Using GPAW with PBEsol, the density of states near the Fermi level and mean nearest-neighbour distance were calculated for 12 crystals of space group P-6m2, and the results are collected below. Mean atomic mass is included as a quantity fixed by the formula, independent of the calculations.

| crystal | DOS within 0.2 eV of the Fermi level (states/eV per atom) | mean atomic mass (u) | mean nearest-neighbour distance (Å) |
|---|---|---|---|
| La2Cu2SnPb | 0.30 | 121.80 | 2.8683 |
| Ni3Si2 | 0.43 | 46.45 | 2.2819 |
| Nb2MoN3 | 0.37 | 53.96 | 2.1901 |
| Cu6PtIr3 | 0.95 | 115.30 | 2.5679 |
| V6GeSn | 1.26 | 62.12 | 2.5997 |
| LiAl7 | 0.38 | 24.48 | 2.8422 |
| CaLiSn | 0.40 | 55.24 | 2.9561 |
| Cd4As2Se | 0.08 | 96.92 | 2.5674 |
| Ti4AlSnC2 | 0.35 | 45.15 | 2.3052 |
| ZnCu6Ge | 0.30 | 64.91 | 2.5620 |
| V2W3N5 | 0.43 | 72.34 | 2.1199 |
| LaAlGe | 0.19 | 79.51 | 2.7467 |

Among the crystals listed, CaLiSn has the largest mean nearest-neighbour distance (2.9561 Å) and V2W3N5 the smallest (2.1199 Å). The mean atomic mass and the mean nearest-neighbour distance of these crystals do not appear to be related in any systematic way.